We computed the lattice parameter a and density of 13 crystals of space group P3m1 that contain sulfur at the rev-vdW-DF2 level in VASP, and the table gathers the values. The mean atomic mass in the table is not a calculated quantity. It follows directly from the chemical formula.

| crystal | a (Å) | density (g/cm³) | mean atomic mass (u) |
|---|---|---|---|
| Re4Te6SeS | 3.55 | 9.402 | 135.12 |
| Ta3WSe7S | 3.39 | 8.463 | 109.30 |
| Zr4Te6SeS | 3.84 | 6.011 | 103.46 |
| In2Hg3S6 | 4.11 | 6.091 | 93.07 |
| WMo3Te4S4 | 3.34 | 7.172 | 92.53 |
| SnSeS | 3.78 | 5.162 | 76.58 |
| Ti3WSe7S | 3.41 | 5.957 | 76.02 |
| TaMo3Se3S5 | 3.26 | 6.254 | 72.17 |
| Nb2TeS3 | 3.41 | 5.407 | 68.27 |
| Ti4Se5S3 | 3.46 | 4.611 | 56.88 |
| Ti2WMoS8 | 3.24 | 4.757 | 52.67 |
| ZrMoS4 | 3.45 | 4.341 | 52.57 |
| AlGe2SbS5 | 3.74 | 4.086 | 50.48 |

- We find no clear relation between the mean atomic mass and the lattice parameter a in this table.
- Of the crystals listed, 4 contain molybdenum. Their lattice parameter a averages 3.32 Å, against 3.63 Å for the remaining ones.
- At the top end of the lattice parameter a values sits In2Hg3S6 with 4.11 Å. At the bottom end is Ti2WMoS8 with 3.24 Å.